# Summary of lattice parameter a and density in crystals with the cubic perovskite structure

This table covers 10 crystals with the cubic perovskite structure. Their lattice parameter a and density were calculated in UPET at the PET-MAD-S 1.6 level. No calculation is needed for the mean atomic mass, which the formula fixes.

```
crystal   a (Å)  density (g/cm³)  mean atomic mass (u)
RbGeI3   5.9067            4.342                107.76
NaHgBr3  5.5175            4.580                 92.66
TiPbSe3  4.9900            6.575                 98.40
SrSnS3   4.9894            4.044                 60.50
CaPbO3   4.1974            6.630                 59.05
RbHgH3   4.1336            6.796                 57.82
CaZrO3   4.1073            4.297                 35.86
BaWO3    4.0447            9.264                 73.83
NaHgH3   3.9546            6.084                 45.32
AlBiO3   3.7542            8.911                 56.79
```

The largest lattice parameter a in the table belongs to RbGeI3 (5.9067 Å), the smallest to AlBiO3 (3.7542 Å). Broadly, a larger lattice parameter a goes with a higher mean atomic mass in this set. CaPbO3 runs against this trend: its lattice parameter a is larger than that of BaWO3 (4.1974 Å against 4.0447 Å), yet its mean atomic mass, at 59.05 u, is lower than the 73.83 u of BaWO3.